### Results for point defects in crystals that contain cobalt: density of states near the Fermi level, distance to the site's neighbours and maximum atomic spin moment

This table contains density of states near the Fermi level, distance to the site's neighbours and maximum atomic spin moment of 18 point defects in crystals that contain cobalt. The values come from PBEsol calculations run in the unnamed plane-wave code.

| crystal | crystal structure | defect | DOS within 0.4 eV of the Fermi level (states/eV per atom) | mean distance to neighbours (Å) | max. spin moment of an atom (μB) |
|---|---|---|---|---|---|
| Co2CuBiO4 | C2/m | Mn-doped, cell of 32 atoms | 0.3 | 2.01 | 3.0 |
| CoPdO2 | R-3m | 14.3% Fe | 0.4 | 1.88 | 2.9 |
| CoMo3B3 | Cmcm | Mn-doped, cell of 42 atoms | 0.5 | 2.07 | 0.6 |
| MnCoP | Pnma | 12.5% B | 0.6 | 2.24 | 2.4 |
| Fe2CoGe | F-43m | Ni-doped, cell of 32 atoms | 0.7 | 2.43 | 2.7 |
| CoSi | CsCl type | 6.25% In | 0.7 | 2.60 | 0.5 |
| Co4Cu3 | P3m1 | 12.5% Ni | 0.8 | 2.47 | 1.6 |
| Fe2Co3Ni3 | P-4m2 | Mo-doped, cell of 32 atoms | 0.9 | 2.49 | 2.7 |
| Co3PtSi4 | R3 | 25% Ni | 0.9 | 2.59 | 0.3 |
| CoNiCu4 | R-3m | Ga-doped, cell of 24 atoms | 1.0 | 2.40 | 1.5 |
| Fe3Co5Pt8 | Amm2 | 10% Mn | 1.0 | 2.66 | 3.3 |
| Co | fcc | 3.7% Hf | 1.1 | 2.55 | 1.7 |
| CoPt | P4/mmm | 6.25% Ir | 1.2 | 2.62 | 1.9 |
| CoNiPt2 | Cmmm | 25% Fe | 1.2 | 2.64 | 3.0 |
| CoRh | WC type | 8.33% Ni, +2% biaxial strain in the (0001) plane | 1.2 | 2.62 | 2.0 |
| Co3Ir | Cmmm | 8.33% Zn | 1.3 | 2.58 | 1.8 |
| TiCo3 | Cu3Au type | Mn-doped, cell of 32 atoms | 1.3 | 2.42 | 0.0 |
| TaCo2 | cubic Laves | Mo-doped, cell of 24 atoms | 1.4 | 2.76 | 0.3 |

- Where the distance to the site's neighbours is larger, the density of states near the Fermi level is usually higher too.
- The tendency does not hold for CoSi with 6.25% In compared with Mn-doped TiCo3. With distance to the site's neighbours values of 2.60 Å and 2.42 Å, their densities of states near the Fermi level are 0.7 states/eV per atom and 1.3 states/eV per atom, so the density of states near the Fermi level of CoSi with 6.25% In is lower.
- A second exception is Fe3Co5Pt8 with 10% Mn against Co3Ir with 8.33% Zn: the distance to the site's neighbours of Fe3Co5Pt8 with 10% Mn is larger (2.66 Å against 2.58 Å), yet its density of states near the Fermi level is lower (1.0 states/eV per atom against 1.3 states/eV per atom).